Listed below are 10 crystals that contain tin together with their birefringence, maximum zone-centre phonon frequency without LO shift and refractive index, as obtained from calculations with PBE in VASP 6.6.1.

```
crystal	structure	birefringence, extraordinary less ordinary index	max. phonon at Γ, no LO shift (cm⁻¹)	long-wavelength refractive index
Tl2SnCl6	Fm-3m	0.0000	288.8	1.87
HfSnO4	F-43m	0.0000	940.3	1.51
HfSnO4	P-42_1m	0.1271	747.9	2.14
SnPbO3	cubic perovskite	0.0000	636.0	2.50
Mg2TiSnO6	P4mm	-0.0281	827.2	1.96
Na2SnCl6	Fm-3m	0.0000	304.2	1.68
Sr2TiSnO6	P4mm	-0.0485	763.6	2.18
ZrSnPb2O6	P4mm	-0.0636	690.0	2.45
Ba2TiSnO6	P4mm	-0.0782	691.6	2.25
Mg2SiSnN4	I-4	0.0954	749.3	2.29
```

Of all crystals listed, SnPbO3 shows the highest refractive index (2.50). At the other end of the range stands HfSnO4 (F-43m), with 1.51. Within this set, the refractive index shows no evident dependence on the birefringence.